This brief covers 6 indium vacancies in crystals that contain tellurium. The defect formation energy, maximum shift of a host atom and outward shift of the neighbours in the table come from my PET-OMat-S calculations in UPET 0.3.1.

| crystal | crystal structure | defect | defect formation energy (eV) | max. shift of a host atom (Å) | mean outward shift of neighbours (Å) |
|---|---|---|---|---|---|
| LiInTe2 | P3m1 | In vacancy, cell of 35 atoms | 1.77 | 1.45 | -0.39 |
| In2SnTe | I-42d | In vacancy, cell of 31 atoms | 1.26 | 0.81 | -0.32 |
| Ba4In2Te2S5 | P4/mbm | In vacancy, cell of 25 atoms | 4.24 | 0.38 | -0.27 |
| In3Te4 | Fd-3m | In vacancy (4-fold site), cell of 27 atoms | 0.22 | 0.22 | -0.06 |
| In2TeSe | R-3m | In vacancy, cell of 27 atoms | 0.33 | 0.19 | 0.08 |
| KInTe2 | I4/mcm | In vacancy, cell of 31 atoms | 3.39 | 0.58 | 0.50 |

As a rule, the maximum shift of a host atom is smaller where the outward shift of the neighbours is larger, with some exceptions. Compare the In vacancy in KInTe2 with the In vacancy in In3Te4: the In vacancy in KInTe2 has the larger outward shift of the neighbours (0.50 Å versus -0.06 Å), but a maximum shift of a host atom (0.58 Å) that is larger than that of the In vacancy in In3Te4 (0.22 Å). Of all entries, the In vacancy in LiInTe2 shows the largest maximum shift of a host atom, 1.45 Å. At the other end is the In vacancy in In2TeSe, with 0.19 Å. Defect energies are for neutral defects, with atoms exchanged with the pure elements.